Here we collect 10 crystals of two elements. For each one the table gives the volume per atom and minimum optical phonon frequency, calculated with PBEsol using the unnamed code.

\begin{tabular}{lrr}
\hline
crystal & volume per atom (Å³) & min. optical phonon at Γ (cm⁻¹) \\
\hline
Si2Ge3 (R3m) & 21.562 & 52 \\
InAu3 (Cu3Au type) & 17.931 & 55 \\
PaPt3 (P6\_3/mmc) & 17.581 & 56 \\
Al5Ag (P2/m) & 16.296 & 76 \\
Ni3Sb (P6\_3/mmc) & 12.431 & 105 \\
Zr3N (R-3c) & 17.667 & 108 \\
Lu2O3 (R-3c) & 13.422 & 110 \\
HfO2 (I4\_1/amd) & 13.923 & 113 \\
NiCu (R-3m) & 10.759 & 138 \\
Si2C3 (R3m) & 9.690 & 139 \\
\hline
\end{tabular}

Si2Ge3 comes out on top in volume per atom, at 21.562 Å³, while Si2C3 sits at the bottom with 9.690 Å³. If you compare pairs of crystals, the one with the larger volume per atom mostly has the lower minimum optical phonon frequency. An example that breaks the pattern: Zr3N (volume per atom 17.667 Å³, minimum optical phonon frequency 108 cm⁻¹) and Al5Ag (volume per atom 16.296 Å³, minimum optical phonon frequency 76 cm⁻¹). Although the volume per atom of Zr3N is larger, its minimum optical phonon frequency is higher. Compare InAu3 and Zr3N. Their volume per atom is close (17.931 Å³ versus 17.667 Å³), while their minimum optical phonon frequency is not (55 cm⁻¹ versus 108 cm⁻¹).